Table of calculated minimum direct gaps for crystals of space group C2/m

The table below lists the minimum direct gaps of 20 crystals of space group C2/m, calculated with PBE in CP2K. All calculations were performed on structures that had been relaxed beforehand with PBEsol. The mean atomic mass requires no calculation of the crystal, as it is fixed by the chemical formula.

```
crystal	mean atomic mass (u)	minimum direct gap (eV)
Na2BiSbTe4	110.89	1.2
Ba2Bi2Se3O2	106.84	1.4
Ba3Nb4Pb3S16	73.78	1.6
BaHf2O5	71.79	4.0
LaTa3O9	63.52	2.5
InCu7O4	51.97	0.5
Y6AlInN8	49.21	0.9
Sr2NiTeO6	45.75	1.1
TaAlO4	45.32	4.5
AlInCu2O4	41.61	1.1
BaCO3	39.47	4.4
Sc5Ga2N7	33.02	1.3
Sc3GaN4	32.58	1.3
NbAlO4	30.65	3.8
Sc5AlN6	27.98	0.7
Sc4AlN5	27.68	1.3
CaV2O6	26.44	2.8
Sc5B2N7	24.60	1.0
Al2O3	20.39	4.9
Mg2P2O7	20.23	5.7
```

At the two ends of the range in minimum direct gap are InCu7O4, with 0.5 eV, and Mg2P2O7, with 5.7 eV. In this table, the minimum direct gap shows no clear dependence on the mean atomic mass. Although the mean atomic mass is almost identical for Sr2NiTeO6 (45.75 u) and TaAlO4 (45.32 u), the minimum direct gap is 1.1 eV for the former and 4.5 eV for the latter.